Here we have 14 point defects in crystals that contain phosphorus, and for each one the substitution energy and distance to the site's neighbours were calculated with PBEsol, using the unnamed plane-wave code.

| crystal | crystal structure | defect | substitution energy (eV) | mean distance to neighbours (Å) |
|---|---|---|---|---|
| PH4F | P6_3mc | Se-doped, cell of 36 atoms | 4.92 | 1.518 |
| In5P3N2 | R3m | Ru-doped, cell of 30 atoms | 0.19 | 1.837 |
| Cu3PSe4 | Pmn2_1 | S-doped, cell of 32 atoms | -0.30 | 2.225 |
| LiFeP | P4/nmm | Cu-doped, cell of 24 atoms | 0.85 | 2.298 |
| Ga6PN5 | Cm | Se-doped, cell of 24 atoms | 2.09 | 2.400 |
| CuPSe | Pnma | Zn-doped, cell of 24 atoms | -0.34 | 2.419 |
| Al4Ga2P3N3 | P3m1 | In-doped, cell of 48 atoms | 1.21 | 2.425 |
| CdSnP2 | I-42d | Ag-doped, cell of 32 atoms | 1.00 | 2.453 |
| TaNbMo4P6 | Cm | S-doped, cell of 24 atoms | 0.27 | 2.462 |
| Ta2NbP3 | Amm2 | Ti-doped, cell of 30 atoms | -0.08 | 2.499 |
| AlIn4Sb2P3 | R3m | Sn-doped, cell of 30 atoms | 0.99 | 2.663 |
| Sc2BiP | P6_3/mmc | As-doped, cell of 32 atoms | -0.80 | 2.820 |
| K4PCl | R-3m | C-doped, cell of 24 atoms | 5.57 | 3.087 |
| SrPt3P | P4/nmm | La-doped, cell of 30 atoms | -1.12 | 3.236 |

If you try to line up the substitution energies against the distances to the site's neighbours, no clear pattern comes out for these crystals. Of all the crystals here, the substitution energy is highest for C-doped K4PCl (5.57 eV) and lowest for La-doped SrPt3P (-1.12 eV). The defects here are neutral, and their energies are for atoms exchanged with the pure elements.